Density and volume per atom of crystals that contain tellurium

The table lists the density and volume per atom of 13 crystals that contain tellurium, as calculated with rev-vdW-DF2 in VASP. Unlike the other values, the mean atomic mass is obtained from the formula alone.

| crystal | mean atomic mass (u) | density (g/cm³) | volume per atom (Å³) |
|---|---|---|---|
| TlAgTeO3 (Iba2) | 81.3 | 7.61 | 17.738 |
| Ti2TeSeC (Cmcm) | 62.9 | 4.93 | 21.184 |
| MoTeSe (P3m1) | 100.8 | 7.34 | 22.827 |
| Pt4Te6SeS (P3m1) | 138.1 | 9.42 | 24.339 |
| NbMo3Te6Se2 (Cm) | 108.7 | 7.37 | 24.482 |
| TaMo2Te4Se2 (P3m1) | 115.7 | 7.72 | 24.880 |
| V2WMoTe8 (P3m1) | 116.9 | 7.69 | 25.235 |
| TaMo3Te8 (P-6m2) | 124.1 | 8.01 | 25.733 |
| Zr4Te4SeS3 (P3m1) | 87.5 | 5.37 | 27.048 |
| Ga8Te3Se5 (P3m1) | 83.5 | 5.11 | 27.146 |
| GeSnSb4Te5S3 (Cm) | 100.9 | 5.70 | 29.379 |
| Zn2SnSb2Te6 (R3m) | 114.4 | 5.98 | 31.767 |
| CdBi2Sb2Te7 (P3m1) | 138.9 | 7.05 | 32.717 |

Where the mean atomic mass is higher, the density is usually higher too. An exception is GeSnSb4Te5S3: its mean atomic mass is higher than that of TlAgTeO3 (100.9 u against 81.3 u), yet its density is lower (5.70 g/cm³ against 7.61 g/cm³). A volume per atom of 29.379 Å³ is found for GeSnSb4Te5S3, compared with 17.738 Å³ for TlAgTeO3. This difference outweighs the higher mean atomic mass of GeSnSb4Te5S3, and so GeSnSb4Te5S3 is the less dense of the two. Pt4Te6SeS has the highest density of the table, 9.42 g/cm³, and Ti2TeSeC the lowest, 4.93 g/cm³.